## Computed Fermi velocity, density of states near the Fermi level, volume per atom and formation energy for a set of crystals of space group R3m that contain carbon

This entry collects Fermi velocity, density of states near the Fermi level, volume per atom and formation energy for 12 crystals of space group R3m that contain carbon. The values come from r2SCAN calculations carried out in GPAW 26.7.0.

```json
[
  {"crystal": "HfTiCN", "mean Fermi velocity (×10⁵ m/s)": 6.8, "DOS within 0.2 eV of the Fermi level (states/eV per atom)": 0.29, "volume per atom (Å³)": 11.0, "formation energy (eV/atom)": -1.51},
  {"crystal": "TiTaCN", "mean Fermi velocity (×10⁵ m/s)": 6.7, "DOS within 0.2 eV of the Fermi level (states/eV per atom)": 0.33, "volume per atom (Å³)": 10.4, "formation energy (eV/atom)": -1.25},
  {"crystal": "TiNbCN", "mean Fermi velocity (×10⁵ m/s)": 6.4, "DOS within 0.2 eV of the Fermi level (states/eV per atom)": 0.34, "volume per atom (Å³)": 10.4, "formation energy (eV/atom)": -1.25},
  {"crystal": "TaWSiC", "mean Fermi velocity (×10⁵ m/s)": 4.3, "DOS within 0.2 eV of the Fermi level (states/eV per atom)": 0.70, "volume per atom (Å³)": 13.5, "formation energy (eV/atom)": -0.12},
  {"crystal": "HfTaSiC", "mean Fermi velocity (×10⁵ m/s)": 4.2, "DOS within 0.2 eV of the Fermi level (states/eV per atom)": 0.62, "volume per atom (Å³)": 14.7, "formation energy (eV/atom)": -0.57},
  {"crystal": "ZrVCN", "mean Fermi velocity (×10⁵ m/s)": 4.1, "DOS within 0.2 eV of the Fermi level (states/eV per atom)": 0.44, "volume per atom (Å³)": 10.7, "formation energy (eV/atom)": -1.12},
  {"crystal": "NbWSiC", "mean Fermi velocity (×10⁵ m/s)": 4.0, "DOS within 0.2 eV of the Fermi level (states/eV per atom)": 0.75, "volume per atom (Å³)": 13.6, "formation energy (eV/atom)": -0.16},
  {"crystal": "HfVCN", "mean Fermi velocity (×10⁵ m/s)": 4.0, "DOS within 0.2 eV of the Fermi level (states/eV per atom)": 0.45, "volume per atom (Å³)": 10.5, "formation energy (eV/atom)": -1.14},
  {"crystal": "HfMoSiC", "mean Fermi velocity (×10⁵ m/s)": 3.6, "DOS within 0.2 eV of the Fermi level (states/eV per atom)": 0.30, "volume per atom (Å³)": 14.3, "formation energy (eV/atom)": -0.41},
  {"crystal": "NbVSiC", "mean Fermi velocity (×10⁵ m/s)": 3.5, "DOS within 0.2 eV of the Fermi level (states/eV per atom)": 0.89, "volume per atom (Å³)": 12.9, "formation energy (eV/atom)": -0.43},
  {"crystal": "HfTiC", "mean Fermi velocity (×10⁵ m/s)": 3.2, "DOS within 0.2 eV of the Fermi level (states/eV per atom)": 0.61, "volume per atom (Å³)": 14.8, "formation energy (eV/atom)": -0.75},
  {"crystal": "CrMoSiC", "mean Fermi velocity (×10⁵ m/s)": 3.2, "DOS within 0.2 eV of the Fermi level (states/eV per atom)": 0.78, "volume per atom (Å³)": 11.7, "formation energy (eV/atom)": -0.02}
]
```

Crystals with a higher formation energy generally have a higher density of states near the Fermi level as well, though not without exception. HfMoSiC does not follow this pattern: its formation energy is higher than that of HfVCN (-0.41 eV/atom against -1.14 eV/atom), yet its density of states near the Fermi level is lower (0.30 states/eV per atom against 0.45 states/eV per atom). Of the crystals listed, CrMoSiC has the highest formation energy (-0.02 eV/atom) and HfTiCN the lowest (-1.51 eV/atom).